**Crystals that contain oxygen compared by band gaps**

Below are band gaps of 11 crystals that contain oxygen, calculated with PBE using CP2K. Relaxation was done separately, with PBEsol. Only the mean atomic mass is not a calculated value. It follows from the formula.

\begin{tabular}{lrr}
\hline
crystal & band gap (eV) & mean atomic mass (u) \\
\hline
GaPO4 (C222\_1) & 4.537 & 27.45 \\
Cs6Cl4O (R-3c) & 2.286 & 86.84 \\
ZrAl2PbO6 (Imm2) & 2.261 & 44.84 \\
Zr2HfSnS2O6 (Fmm2) & 1.949 & 53.31 \\
BaTi2SnO6 (P4/mmm) & 1.444 & 44.78 \\
TaBiSb2O10 (Amm2) & 0.919 & 56.67 \\
CuPtO2 (Pmna) & 0.000 & 72.66 \\
SrRuO3 (Pnma) & 0.000 & 47.34 \\
Li8WO6 (R-3) & 0.000 & 22.36 \\
HfTaO4 (P-4m2) & 0.000 & 70.57 \\
Zn3GeO4 (P4/mmm) & 0.000 & 41.60 \\
\hline
\end{tabular}

In this set, the band gap shows no clear trend with the mean atomic mass.